# Computed maximum zone-centre phonon frequency without LO shift and transverse speed of sound of crystals that contain mercury

Below are 10 crystals that contain mercury with their maximum zone-centre phonon frequency without LO shift and transverse speed of sound. All values are calculated: PET-OMAD-S, run in UPET.

| crystal | structure | max. phonon at Γ, no LO shift (cm⁻¹) | transverse speed of sound (km/s) |
|---|---|---|---|
| MgHg2S3 | I-4m2 | 343.7 | 1.616 |
| Zn2Hg2Te3Se | R3m | 186.5 | 1.535 |
| HgPbTeS | Pmm2 | 239.1 | 1.435 |
| KNaHgTe2 | P-4m2 | 159.9 | 1.109 |
| MgHgS2 | P3m1 | 327.0 | 1.716 |
| HgSn2Pb3Te6 | C2/m | 111.9 | 1.509 |
| Na2HgO2 | I4/mmm | 624.5 | 2.163 |
| LaHg3 | Cu3Au type | 102.1 | 1.092 |
| HgCdSe2 | P-4m2 | 179.7 | 1.464 |
| Hg2Pb6Se5S3 | Pm | 292.8 | 1.412 |

Crystals with a higher maximum zone-centre phonon frequency without LO shift mostly have a higher transverse speed of sound too. Hg2Pb6Se5S3 and HgSn2Pb3Te6 go against this. Hg2Pb6Se5S3 has the higher maximum zone-centre phonon frequency without LO shift (292.8 cm⁻¹ against 111.9 cm⁻¹), yet its transverse speed of sound is lower: 1.412 km/s against 1.509 km/s.